Crystals of space group P4/mmm that contain oxygen, calculated minimum optical phonon frequency and electronic permittivity

For 13 crystals of space group P4/mmm that contain oxygen, the minimum optical phonon frequency and electronic permittivity were calculated with PBEsol, using VASP. The values are given in the table below.

```
crystal    min. optical phonon at Γ (cm⁻¹)  electronic relative permittivity
CsLiNb2O6                           −258.6                             7.008
MgZrAl2O6                           −236.8                             5.200
Li2TaNbO6                           −233.3                             5.721
CaSn2PbO6                           −205.5                             5.136
NaLiTa2O6                           −202.9                             5.281
BaTi2PbO6                           −147.5                             7.540
Sr2HfPbO6                            −91.9                             4.820
BaSrO2                               −83.6                             4.150
BaHf2PbO6                            −76.5                             5.559
RbHf2InO6                            −60.8                             4.388
Sr2ScTaO6                            −28.4                             4.872
BaSrHf2O6                             37.7                             4.581
RbHf2AlO6                             75.8                             4.027
```

Of the crystals listed, BaTi2PbO6 has the highest electronic permittivity, at 7.540, and RbHf2AlO6 the lowest, at 4.027. A higher electronic permittivity tends to go with a lower minimum optical phonon frequency in this table. An exception is found in BaTi2PbO6 and MgZrAl2O6: BaTi2PbO6 has the higher electronic permittivity of the two (7.540 against 5.200), yet its minimum optical phonon frequency is higher than that of MgZrAl2O6 (−147.5 cm⁻¹ against −236.8 cm⁻¹). A mean electronic permittivity of 6.003 is found for the 3 crystals that contain lithium, compared with 5.027 for the rest. Imaginary phonon frequencies are reported in the table as negative values and are taken to mean that the structure, as given, is not stable. The calculations do not establish that every crystal listed can be made. Some are hypothetical and exist only on paper.